**Calculated formation energy, minimum optical phonon frequency, density and maximum zone-centre phonon frequency without LO shift of crystals of space group I-42m**

Calculations with SevenNet-l3i5, performed in SevenNet 0.13.0, provide the formation energy, minimum optical phonon frequency, density and maximum zone-centre phonon frequency without LO shift of the 7 crystals of space group I-42m gathered in the following table.

```json
[
  {"crystal": "Hf3TiO8", "formation energy (eV/atom)": -3.3800, "min. optical phonon at Γ (cm⁻¹)": 33, "density (g/cm³)": 8.9, "max. phonon at Γ, no LO shift (cm⁻¹)": 717.28},
  {"crystal": "SrHf2PbO6", "formation energy (eV/atom)": -2.9794, "min. optical phonon at Γ (cm⁻¹)": -78, "density (g/cm³)": 8.8, "max. phonon at Γ, no LO shift (cm⁻¹)": 776.49},
  {"crystal": "LaSc2BiO6", "formation energy (eV/atom)": -2.8561, "min. optical phonon at Γ (cm⁻¹)": -180, "density (g/cm³)": 6.6, "max. phonon at Γ, no LO shift (cm⁻¹)": 695.83},
  {"crystal": "ScZr2CuO6", "formation energy (eV/atom)": -2.6017, "min. optical phonon at Γ (cm⁻¹)": -239, "density (g/cm³)": 5.0, "max. phonon at Γ, no LO shift (cm⁻¹)": 798.54},
  {"crystal": "KScNb2O6", "formation energy (eV/atom)": -2.4767, "min. optical phonon at Γ (cm⁻¹)": -169, "density (g/cm³)": 4.8, "max. phonon at Γ, no LO shift (cm⁻¹)": 610.09},
  {"crystal": "CsYSn2O6", "formation energy (eV/atom)": -1.8832, "min. optical phonon at Γ (cm⁻¹)": -181, "density (g/cm³)": 6.6, "max. phonon at Γ, no LO shift (cm⁻¹)": 625.74},
  {"crystal": "Na3NbO8", "formation energy (eV/atom)": -1.2864, "min. optical phonon at Γ (cm⁻¹)": -51, "density (g/cm³)": 3.0, "max. phonon at Γ, no LO shift (cm⁻¹)": 937.55}
]
```

Of all entries, Hf3TiO8 shows the highest density and Na3NbO8 the lowest. A higher density generally goes along with a lower formation energy in this set. An example of an exception is provided by CsYSn2O6 and ScZr2CuO6. The density is higher for CsYSn2O6 (6.6 g/cm³) than for ScZr2CuO6 (5.0 g/cm³), but the formation energy is higher for CsYSn2O6, at -1.8832 eV/atom against -2.6017 eV/atom. Negative numbers in the phonon table follow a common convention: they denote imaginary frequencies. A structure with an imaginary frequency is not stable in the form considered here.